### Calculated density of states near the Fermi level and work function of films with (10-10) faces

Density of states near the Fermi level and work function, calculated with BLYP in SIESTA, for 6 films with (10-10) faces. Values are below. Relaxation was done separately, with PBE.

\begin{tabular}{lrrrr}
\hline
crystal & crystal structure & film & DOS within 0.2 eV of the Fermi level (states/eV per atom) & work function (eV) \\
\hline
NbN(10-10) & NiAs type & 5.2 Å & 0.770 & 2.68 \\
NbVC2(10-10) & R-3m & 3.5 Å & 0.586 & 3.47 \\
Mo5P4C(10-10) & – & 14 Å, C at the surface & 0.584 & 3.74 \\
MoP(10-10) & – & 14 Å, P at the surface & 0.524 & 4.32 \\
Mo5AsP4(10-10) & – & 14 Å, As at the surface & 0.516 & 4.23 \\
CrSe(10-10) & NiAs type & 13.1 Å & 0.424 & 4.24 \\
\hline
\end{tabular}

Trend: higher density of states near the Fermi level, smaller work function. It holds for most rows, not all. Compare MoP(10-10) and Mo5AsP4(10-10). MoP(10-10) has the higher density of states near the Fermi level, 0.524 states/eV per atom against 0.516 states/eV per atom. But its work function is larger, 4.32 eV against 4.23 eV. For density of states near the Fermi level, NbN(10-10) is at the top with 0.770 states/eV per atom and CrSe(10-10) at the bottom with 0.424 states/eV per atom.